**Formation energies of crystals that contain antimony**

The table lists the formation energies of 10 crystals that contain antimony, calculated with PBE in CP2K. Unlike the other columns, the mean atomic mass follows directly from the formula.

```
crystal       structure  formation energy (eV/atom)  mean atomic mass (u)
AlTlSb2           P-4m2                        0.00                 118.7
Al2GaSbP2          P3m1                       -0.36                  51.2
Ge2BiSbTe4Se         Cm                       -0.12                 118.4
In4SbAs3          P-43m                       -0.20                 100.7
Al5Sb3As2           R3m                       -0.26                  65.0
Al2In4Sb3As3         Cm                       -0.18                  91.9
AlInSbN            P3m1                        0.02                  69.4
VPb2SbO6           Amm2                       -1.57                  68.3
GaIn4SbAs4        I-4m2                       -0.22                  95.0
VGe2SbO6           Amm2                       -1.43                  41.4
```

Crystals with a higher mean atomic mass mostly have a higher formation energy as well. Compare In4SbAs3 with AlInSbN: In4SbAs3 has the higher mean atomic mass (100.7 u versus 69.4 u) but the lower formation energy (-0.20 eV/atom versus 0.02 eV/atom). The formation energy ranges from -1.57 eV/atom for VPb2SbO6 to 0.02 eV/atom for AlInSbN. Averaged over the 5 crystals that contain aluminium, the formation energy is -0.16 eV/atom. The remaining crystals average -0.71 eV/atom. AlInSbN and VPb2SbO6 match closely in mean atomic mass, 69.4 u against 68.3 u, but not in formation energy, 0.02 eV/atom against -1.57 eV/atom.

Whether every one of these crystals can be made remains open, since calculations of this kind do not show it. Some exist only on paper.